For 13 crystals of four elements we calculated the volume per atom and density with PBE+D3(BJ), using GPAW. The results are collected in the table below. The mean atomic mass is listed for reference only. It is taken from the formula and was not calculated.

| crystal | volume per atom (Å³) | density (g/cm³) | mean atomic mass (u) |
|---|---|---|---|
| InCuH2O2 (P-4m2) | 10.864 | 5.41 | 35.40 |
| ReWMo2S8 (P3m1) | 17.178 | 6.59 | 68.20 |
| TaW3Te2S6 (P-6m2) | 19.203 | 8.50 | 98.34 |
| HfPtSe3S (Pm) | 21.369 | 8.32 | 107.09 |
| Hf2WMoSe8 (Pmm2) | 21.650 | 8.11 | 105.71 |
| Zr2HfTiS8 (Amm2) | 22.011 | 4.18 | 55.44 |
| TiWTe2Se2 (P3m1) | 22.482 | 7.94 | 107.47 |
| AlGaTeSe2 (R3m) | 22.901 | 5.54 | 76.45 |
| Sc3AsTe5Se (Cm) | 24.309 | 6.33 | 92.68 |
| CrWGe2Te6 (R3) | 26.235 | 7.26 | 114.67 |
| AlInSbP (P3m1) | 27.129 | 4.51 | 73.63 |
| Ta3Bi3Te4Se2 (P3m1) | 27.263 | 9.33 | 153.18 |
| BiSbTe2S (R3m) | 29.457 | 6.97 | 123.60 |

In most rows, a higher mean atomic mass is paired with a higher density. Treat this as a tendency, not a rule. A counterexample: BiSbTe2S (mean atomic mass 123.60 u, density 6.97 g/cm³) and TaW3Te2S6 (mean atomic mass 98.34 u, density 8.50 g/cm³). The mean atomic mass of BiSbTe2S is higher, yet its density is lower. BiSbTe2S has heavier atoms than TaW3Te2S6, yet it is less dense. This follows from the volume per atom, 29.457 Å³ for BiSbTe2S against 19.203 Å³ for TaW3Te2S6, because density is mean atomic mass divided by volume per atom.